The following table gathers 8 crystals that contain molybdenum. For each of them, the Fermi velocity and maximum zone-centre phonon frequency without LO shift were obtained by calculation with PBEsol in the unnamed plane-wave code.

```
crystal   structure  mean Fermi velocity (×10⁵ m/s)  max. phonon at Γ, no LO shift (cm⁻¹)
HfMoC           R3m                           3.300                                656.29
WMoSiN         Pmm2                           3.738                                535.57
NiMo           R-3m                           4.180                                240.39
NbMo3          P2/m                           7.332                                263.56
TiNbRuMo      F-43m                           4.041                                266.77
AgIrRuMo       P3m1                           4.755                                262.40
WMoSi           R3m                           3.852                                364.63
WMo2         I4/mmm                           7.257                                258.69
```

The highest Fermi velocity in the table belongs to NbMo3 (7.332 ×10⁵ m/s), the lowest to HfMoC (3.300 ×10⁵ m/s). A higher maximum zone-centre phonon frequency without LO shift mostly goes together with a lower Fermi velocity in this table, although some crystals depart from this. NbMo3 is an exception: its maximum zone-centre phonon frequency without LO shift is higher than that of NiMo (263.56 cm⁻¹ against 240.39 cm⁻¹), yet its Fermi velocity is higher, 7.332 ×10⁵ m/s against 4.180 ×10⁵ m/s. In maximum zone-centre phonon frequency without LO shift, AgIrRuMo and WMo2 are almost alike, at 262.40 cm⁻¹ and 258.69 cm⁻¹. In Fermi velocity they are not: AgIrRuMo has 4.755 ×10⁵ m/s, WMo2 has 7.257 ×10⁵ m/s.